## Layer spacing, band gap and work function in a set of sheets that contain oxygen

For 6 sheets that contain oxygen, the table gives the layer spacing, band gap and work function. These values come from calculations with r2SCAN+D3(BJ), carried out in VASP 6.6.1.

\begin{tabular}{lrrrr}
\hline
crystal & form & layer spacing (Å) & band gap (eV) & work function (eV) \\
\hline
IrO2 & parallel, O over O & 4.66 & 0.0 & 6.714 \\
CoO2 & 2 layers & 4.34 & 0.0 & 8.084 \\
In2O & parallel, In over a deeper In & 6.84 & 0.0 & 4.268 \\
CuO2 & 4 layers & 4.00 & 0.0 & 7.854 \\
TiBrO & 2 layers & 7.93 & 0.0 & 4.833 \\
TiClO & 2 layers & 7.57 & 0.0 & 5.147 \\
\hline
\end{tabular}

The work function and the layer spacing tend to run against each other. Where the work function is larger, the layer spacing is mostly smaller. CoO2 does not fit this tendency: its work function is larger than that of CuO2 (8.084 eV against 7.854 eV), yet its layer spacing is larger (4.34 Å against 4.00 Å).